A look at the band gaps of crystals of space group P6_3mc that contain carbon

For this comparison I took 7 crystals of space group P6_3mc that contain carbon and calculated their band gaps with PBEsol, using GPAW. The geometries were relaxed beforehand, using PBE. I include the mean atomic mass for reference. It depends only on the formula.

| crystal | mean atomic mass (u) | band gap (eV) |
|---|---|---|
| SnC | 65 | 0.68 |
| SiPbC2 | 65 | 0.71 |
| HfSi2C3 | 45 | 0.89 |
| GeSiC2 | 31 | 1.77 |
| ZrSi2C3 | 31 | 0.58 |
| Si2GeC3 | 27 | 1.83 |
| FeBC | 26 | 0.00 |

Of all the crystals in the table, Si2GeC3 has the largest band gap, 1.83 eV. The smallest band gap, 0.00 eV, belongs to FeBC. Knowing the mean atomic mass of a crystal in this table does not help much in guessing its band gap.